## Table of density of states near the Fermi level and work function for films with (100) faces

We look at 9 films with (100) faces. The table gives their density of states near the Fermi level and work function. The values were calculated in GPAW 26.7.0 with PBE. The atomic positions and cells had already been relaxed with PBEsol.

```
crystal         crystal structure                    film  DOS within 0.2 eV of the Fermi level (states/eV per atom)  work function (eV)
TiAl2Cu(100)               Pmn2_1                   4.1 Å                                                      0.889                4.31
TiAl3(100)                 I4/mmm                   9.5 Å                                                      0.703                4.34
Ti2WSi6(100)                    –  8 Å, Si at the surface                                                      0.466                4.18
Hf2GaSi(100)               Pmn2_1                   5.6 Å                                                      0.739                4.16
MnCuAs(100)                P4/nmm                   7.1 Å                                                      0.625                4.30
Ni2CuSn(100)                 Ama2                   8.5 Å                                                      0.656                4.66
V2Mo3Si10(100)                  –   8 Å, V at the surface                                                      0.611                4.63
InAgSe2(100)               P4/nmm                   3.9 Å                                                      0.228                4.15
WSiGe(100)                   I4mm                   4.9 Å                                                      0.474                4.78
```

TiAl2Cu(100) has the highest density of states near the Fermi level in the table, 0.889 states/eV per atom. The lowest density of states near the Fermi level belongs to InAgSe2(100), with 0.228 states/eV per atom. There is no clear connection between the density of states near the Fermi level and the work function in these data. The mean density of states near the Fermi level is 0.723 states/eV per atom for the 3 crystals that contain copper. For the others it is 0.537 states/eV per atom.